Here I report calculated density of states near the Fermi level, mean nearest-neighbour distance and formation energy for 10 crystals of space group F-43m that contain silver. All values come from PBEsol calculations carried out in VASP.

| crystal | DOS within 0.2 eV of the Fermi level (states/eV per atom) | mean nearest-neighbour distance (Å) | formation energy (eV/atom) |
|---|---|---|---|
| Ag2HgBi | 0.60 | 3.0375 | 0.212 |
| MgZnAgSi | 0.45 | 2.7739 | 0.127 |
| Ag2HgSn | 0.41 | 2.9729 | 0.097 |
| MgZnAgGe | 0.46 | 2.8240 | 0.058 |
| CuAgPdBi | 0.27 | 2.8318 | 0.053 |
| MgZnAgSb | 0.34 | 2.9551 | 0.035 |
| MgAgHgSn | 0.49 | 3.0155 | -0.049 |
| BaLaAg4 | 0.84 | 3.0749 | -0.114 |
| BaAlAgH6 | 0.06 | 1.9291 | -0.187 |
| AlCuAgRh | 0.44 | 2.6249 | -0.227 |

I find the highest density of states near the Fermi level for BaLaAg4 and the lowest for BaAlAgH6, at 0.84 states/eV per atom and 0.06 states/eV per atom respectively. In general, the density of states near the Fermi level is higher where the mean nearest-neighbour distance is larger, although the trend is not strict.

Compare Ag2HgSn and MgZnAgGe. The mean nearest-neighbour distance of Ag2HgSn is larger (2.9729 Å against 2.8240 Å), but its density of states near the Fermi level is lower (0.41 states/eV per atom against 0.46 states/eV per atom), contrary to the tendency. CuAgPdBi and AlCuAgRh form a further counterexample. Here CuAgPdBi has the larger mean nearest-neighbour distance, 2.8318 Å compared with 2.6249 Å for AlCuAgRh, whereas its density of states near the Fermi level, 0.27 states/eV per atom, is lower than the 0.44 states/eV per atom found for AlCuAgRh.